### Calculated maximum gap near the Fermi level and maximum atomic spin moment across antimony-doped crystals that contain oxygen

For 8 antimony-doped crystals that contain oxygen, the maximum gap near the Fermi level and maximum atomic spin moment listed here were calculated with r2SCAN, using VASP 6.6.1. Structural relaxation preceded these calculations and was done with PBEsol.

| crystal | crystal structure | defect | max. gap near the Fermi level (eV) | max. spin moment of an atom (μB) |
|---|---|---|---|---|
| Ni2SiO4 | spinel | Sb-doped, cell of 28 atoms | 0.38 | 1.64 |
| GeNi2O4 | spinel | Sb-doped, cell of 28 atoms | 0.31 | 1.63 |
| Si3GeO8 | R-3 | Sb-doped, cell of 24 atoms | 1.69 | 0.33 |
| HfTiO4 | Pmn2_1 | Sb-doped, cell of 24 atoms | 2.08 | 0.24 |
| GeC3O8 | C2 | Sb-doped, cell of 24 atoms | 2.33 | 0.24 |
| Zr2SiGeO8 | P-4m2 | Sb-doped, cell of 24 atoms | 2.82 | 0.23 |
| TiSiO4 | F-43m | Sb-doped, cell of 24 atoms | 1.77 | 0.22 |
| ZrHfGe2O8 | I-4m2 | Sb-doped, cell of 36 atoms | 2.76 | 0.20 |

In general, a larger maximum gap near the Fermi level goes with a smaller maximum atomic spin moment, though not in every case. One exception is Sb-doped GeC3O8: its maximum gap near the Fermi level is larger than that of Sb-doped TiSiO4 (2.33 eV against 1.77 eV), yet its maximum atomic spin moment, 0.24 μB, is larger than that of Sb-doped TiSiO4, 0.22 μB.